For 15 crystals of space group P4/mmm, maximum zone-centre phonon frequency without LO shift, mean nearest-neighbour distance and density of states near the Fermi level were calculated with PBE, using CP2K.

<table>
<tr><th>crystal</th><th>max. phonon at Γ, no LO shift (cm⁻¹)</th><th>mean nearest-neighbour distance (Å)</th><th>DOS within 0.2 eV of the Fermi level (states/eV per atom)</th></tr>
<tr><td>AgRu</td><td>197</td><td>2.6531</td><td>1.5</td></tr>
<tr><td>TaNb</td><td>184</td><td>2.7656</td><td>1.2</td></tr>
<tr><td>CoIrSi2</td><td>441</td><td>2.4603</td><td>0.8</td></tr>
<tr><td>ZrRuSi2</td><td>362</td><td>2.7689</td><td>0.5</td></tr>
<tr><td>TiAlC2</td><td>592</td><td>2.1489</td><td>0.5</td></tr>
<tr><td>AlIn</td><td>196</td><td>3.0802</td><td>0.4</td></tr>
<tr><td>Al3Rh</td><td>301</td><td>2.6656</td><td>0.4</td></tr>
<tr><td>ZrZn2In</td><td>212</td><td>2.9670</td><td>0.4</td></tr>
<tr><td>LaTiSO2</td><td>433</td><td>2.2477</td><td>0.4</td></tr>
<tr><td>Al4CuPt</td><td>312</td><td>2.5470</td><td>0.4</td></tr>
<tr><td>Al2RhIr</td><td>331</td><td>2.6072</td><td>0.3</td></tr>
<tr><td>TiTaC2</td><td>622</td><td>2.1985</td><td>0.3</td></tr>
<tr><td>Zr2CN</td><td>505</td><td>2.3218</td><td>0.2</td></tr>
<tr><td>ZrHfCN</td><td>538</td><td>2.3108</td><td>0.2</td></tr>
<tr><td>Sr2NbSbO6</td><td>645</td><td>2.2347</td><td>0.1</td></tr>
</table>

- The mean nearest-neighbour distance and the maximum zone-centre phonon frequency without LO shift tend to move in opposite directions: a larger mean nearest-neighbour distance mostly comes with a lower maximum zone-centre phonon frequency without LO shift.
- Compare ZrRuSi2 and AgRu: the mean nearest-neighbour distance is larger for ZrRuSi2 (2.7689 Å, against 2.6531 Å), but the maximum zone-centre phonon frequency without LO shift is higher (362 cm⁻¹, against 197 cm⁻¹).
- LaTiSO2 and Sr2NbSbO6 have nearly the same mean nearest-neighbour distance, 2.2477 Å and 2.2347 Å, but their maximum zone-centre phonon frequency without LO shift differs clearly: 433 cm⁻¹ against 645 cm⁻¹.